Crystals that contain oxygen: calculated bulk modulus, elastic constant C13, elastic constant C44 and minimum optical phonon frequency

The table lists the bulk modulus, elastic constant C13, elastic constant C44 and minimum optical phonon frequency of 11 crystals that contain oxygen, as calculated with MACE-MPA-0 in MACE.

```
crystal             bulk modulus (GPa)  C13 (GPa)  C44 (GPa)  min. optical phonon at Γ (cm⁻¹)
Lu2O3 (P-3m1)                    165.2      107.5         89                            95.60
Ba3CaN2O (P4/mmm)                 48.7       37.8         20                           -34.37
AlRuBi2O6 (R-3)                  113.5       58.8         48                            87.40
MgTiB2O6 (R-3)                   148.4       68.6         62                           220.97
Cu2SeO (P-4m2)                    76.2       64.5          3                            96.16
GaIn3Cu4O8 (P-3m1)               117.6       83.5         19                            23.08
NiPbBi2O6 (R3)                    95.6       56.8         44                            79.94
LiCuRu2O6 (R32)                  181.1      142.3         71                          -189.60
TiBe2GeO6 (R3)                    73.4        2.6          6                           116.44
Th2PIO2 (P4mm)                    33.3        6.9         21                            55.21
SrCaRh3O8 (R3m)                  107.0       73.5         31                           115.54
```

The lowest elastic constant C44 was calculated for Cu2SeO and the highest for Lu2O3, with values of 3 GPa and 89 GPa respectively. A tendency is seen for the bulk modulus to rise with the elastic constant C44: a higher elastic constant C44 mostly goes with a higher bulk modulus. Against the trend, a higher elastic constant C44 is found for NiPbBi2O6 than for GaIn3Cu4O8 (44 GPa and 19 GPa), whereas the bulk modulus of NiPbBi2O6 is lower: 95.6 GPa, compared with 117.6 GPa.

The phonon frequencies are tabulated with imaginary frequencies given a negative sign. An imaginary frequency signals that the structure, as set up, is not stable. Whether every one of these crystals can be made cannot be determined from such calculations. Some are known only on paper.